### Calculated density and minimum direct gap of crystals of four elements

For 13 crystals of four elements, density and minimum direct gap were computed. The method was PBEsol, and the program was VASP. The table shows the results.

| crystal | structure | density (g/cm³) | minimum direct gap (eV) |
|---|---|---|---|
| HgPb3Te3S | Pmm2 | 8.22 | 0.4 |
| Al2BAs2P | P3m1 | 3.58 | 0.6 |
| Zr2CdPbS6 | Pmm2 | 4.50 | 0.7 |
| Al4GaB3P8 | Cm | 2.82 | 0.8 |
| ZrFe2PbO6 | R3 | 7.17 | 0.8 |
| ScAlIn2N4 | I-4m2 | 6.57 | 1.2 |
| Cs2TiBr3Cl3 | R3m | 3.86 | 1.7 |
| Hg3PIO4 | P2_13 | 8.81 | 1.8 |
| LiAgB2S4 | I-4 | 3.64 | 2.4 |
| K2GeSnO4 | C2 | 4.09 | 2.6 |
| La4SeSO4 | P2/m | 6.17 | 2.8 |
| YV2BiO8 | I-4m2 | 5.33 | 3.0 |
| SrBiIO2 | Cmcm | 6.71 | 3.2 |

SrBiIO2 has the largest minimum direct gap in the table, 3.2 eV. The smallest minimum direct gap belongs to HgPb3Te3S, with 0.4 eV. Sorting by density gives no clear order in the minimum direct gap. For Al2BAs2P and LiAgB2S4, the density is close: 3.58 g/cm³ and 3.64 g/cm³. The minimum direct gap, however, is 0.6 eV for Al2BAs2P and 2.4 eV for LiAgB2S4. These calculations do not show whether all of these crystals can be made. Some exist only on paper.